### Computed minimum direct gaps for crystals that contain fluorine

Using VASP 6.6.1 at the HSE06 level, the minimum direct gaps were worked out for 11 crystals that contain fluorine, as the table shows. The structures used here had first been relaxed with rev-vdW-DF2. The mean atomic mass in the table was not a result of the calculations. It followed directly from the chemical formula.

| crystal | structure | mean atomic mass (u) | minimum direct gap (eV) |
|---|---|---|---|
| GeF2 | rutile | 36.9 | 4.19 |
| GeF2 | Pnma | 36.9 | 5.64 |
| GeF2 | fluorite | 36.9 | 5.45 |
| GeF2 | P2_12_12_1 | 36.9 | 5.62 |
| CuSn2SbF8 | P4mm | 47.9 | 3.80 |
| Sn2OF2 | C2/m | 58.3 | 3.46 |
| LiBiNF | P3m1 | 62.2 | 2.57 |
| Sn4AsClF4 | Cm | 66.1 | 1.09 |
| CuBiNF | P3m1 | 76.4 | 1.45 |
| AgBiNF | P3m1 | 87.5 | 2.08 |
| AuBiNF | P3m1 | 109.7 | 1.46 |

Crystals with a larger minimum direct gap mostly had a lower mean atomic mass. The tendency did not hold for AgBiNF and Sn4AsClF4. Although AgBiNF had the larger minimum direct gap, 2.08 eV against 1.09 eV, its mean atomic mass was higher (87.5 u against 66.1 u). The series CuBiNF 1.45 eV, AgBiNF 2.08 eV, AuBiNF 1.46 eV replaced one element by the next one down its group, but the minimum direct gap did not change in one direction only.